Point defects in crystals that contain hafnium: distance to the site's neighbours and change in volume per atom

The table lists the distance to the site's neighbours and change in volume per atom of 6 point defects in crystals that contain hafnium. All values were calculated with CHGNet 0.3.0 in the chgnet package.

| crystal | crystal structure | defect | mean distance to neighbours (Å) | change in volume (%) |
|---|---|---|---|---|
| ZrHf3CN3 | R3m | B-doped, cell of 32 atoms | 2.3263 | 0.7 |
| HfTiSi4 | C2/m | 4.17% Al | 2.7285 | 0.4 |
| Hf2Cu | I4/mmm | 5.56% Zr, −0.8% biaxial strain in the (001) plane | 3.0440 | 0.2 |
| HfTiCN | P4/mmm | 12.5% V, −1% biaxial strain in the (001) plane | 2.1857 | -0.5 |
| HfSn3O8 | C222 | Si-doped, cell of 48 atoms | 1.8678 | -2.7 |
| HfO2 | P4_2/nmc | 25% Co | 1.8195 | -3.1 |

In most cases, a larger distance to the site's neighbours comes with a larger change in volume per atom. An exception is Hf2Cu with 5.56% Zr. Its distance to the site's neighbours of 3.0440 Å is larger than the 2.3263 Å of B-doped ZrHf3CN3. Its change in volume per atom of 0.2 % is smaller than the 0.7 % of B-doped ZrHf3CN3. The distance to the site's neighbours ranges from 1.8195 Å for HfO2 with 25% Co to 3.0440 Å for Hf2Cu with 5.56% Zr.